Below are the ionisation energy, electron affinity and minimum direct gap of 9 films with (110) faces. These were computed, not measured. We used r2SCAN as run in VASP 6.6.1. We did not relax the structures here. That had been done earlier with PBE.

| crystal | crystal structure | film | ionisation energy (eV) | electron affinity (eV) | minimum direct gap (eV) |
|---|---|---|---|---|---|
| NaAgO(110) | half-Heusler | 8.1 Å | 3.5 | 3.2 | 0.3 |
| ScN(110) | rock salt | 16.0 Å | 3.4 | 3.0 | 0.8 |
| InAs(110) | zinc blende | 8.8 Å | 5.2 | 4.1 | 1.1 |
| GaN(110) | zinc blende | 4.8 Å | 5.8 | 4.3 | 2.0 |
| BaSe(110) | rock salt | 14.1 Å | 4.1 | 2.0 | 2.2 |
| MgO(110) | rock salt | 10.5 Å | 4.9 | 2.3 | 2.6 |
| Ba2YTaO6(110) | Fm-3m | 12.0 Å | 5.4 | 2.5 | 2.9 |
| Al2O3(110) | C2/m | 8.6 Å | 6.7 | 2.9 | 3.9 |
| K2SiF6(110) | Fm-3m | 8.8 Å | 8.8 | 1.1 | 7.7 |

We saw a tendency in the table. Where the minimum direct gap was larger, the electron affinity was mostly smaller. Al2O3(110) went against this. Its minimum direct gap was larger than that of BaSe(110) (3.9 eV against 2.2 eV). Yet its electron affinity was larger: 2.9 eV against 2.0 eV. Of all the crystals, GaN(110) reached the largest electron affinity: 4.3 eV. K2SiF6(110) had the smallest electron affinity: 1.1 eV.